## Exercise: volume per atom, density and band gap of crystals with the rock-salt structure

This exercise uses calculated data for 9 crystals with the rock-salt structure. The table gives volume per atom, density and band gap, obtained with GFN1-xTB in tblite.

| crystal | volume per atom (Å³) | density (g/cm³) | band gap (eV) |
|---|---|---|---|
| AgCl | 21.717 | 5.48 | 1.878 |
| AgBr | 25.133 | 6.20 | 1.802 |
| AgI | 28.923 | 6.74 | 1.700 |
| CuBr | 19.917 | 5.98 | 1.370 |
| CuCl | 16.741 | 4.91 | 1.231 |
| GeC | 10.638 | 6.61 | 0.000 |
| BN | 5.463 | 3.77 | 0.000 |
| BP | 10.576 | 3.28 | 0.000 |
| PtSe | 18.706 | 12.16 | 0.000 |

A tendency appears when we sort by the volume per atom. As the volume per atom becomes larger, the band gap mostly becomes larger. An example against the trend is AgI compared with AgCl. With 28.923 Å³ against 21.717 Å³, AgI has the larger volume per atom. Its band gap, however, is smaller: 1.700 eV against 1.878 eV.

The largest volume per atom in the table belongs to AgI, at 28.923 Å³. The smallest belongs to BN, at 5.463 Å³. Consider only the 3 crystals that contain silver. Their mean volume per atom comes to 25.258 Å³. The remaining crystals give a mean of 13.674 Å³.